Here we compare 8 films with (100) faces by their mean nearest-neighbour distance and work function. All values come from calculations with PBEsol in Quantum ESPRESSO 7.5.

```
crystal          crystal structure                     film  mean nearest-neighbour distance (Å)  work function (eV)
ZrTa2(100)                  I4/mmm                    8.4 Å                               2.7654               3.534
ZrSi(100)                     Pnma                    3.5 Å                               2.5451               3.111
HfTiSi2Ge2(100)                 C2                    4.3 Å                               2.5356               4.313
Hf2TiSi3(100)                    –  10 Å, Ti at the surface                               2.5268               3.182
MgMnGe(100)                 P4/nmm                    7.7 Å                               2.5244               4.295
SrRuO3(100)                   Pnma                    8.2 Å                               2.0274               4.521
HfVO4(100)                 P-42_1m                    7.0 Å                               1.8713               4.760
AlFeF5(100)                   Immm                    9.0 Å                               1.8112               4.346
```

The smallest work function belongs to ZrSi(100) (3.111 eV), the largest work function to HfVO4(100) (4.760 eV). In most cases, a crystal with a larger mean nearest-neighbour distance shows a smaller work function.

The tendency does not hold for ZrTa2(100) and ZrSi(100). Although ZrTa2(100) has a larger mean nearest-neighbour distance (2.7654 Å against 2.5451 Å), its work function is larger than that of ZrSi(100) (3.534 eV against 3.111 eV). The mean work function is 3.535 eV among the 3 crystals that contain silicon, compared with 4.291 eV among the others. A similar mean nearest-neighbour distance, 2.5451 Å for ZrSi(100) and 2.5356 Å for HfTiSi2Ge2(100), does not bring a similar work function. The values are 3.111 eV and 4.313 eV.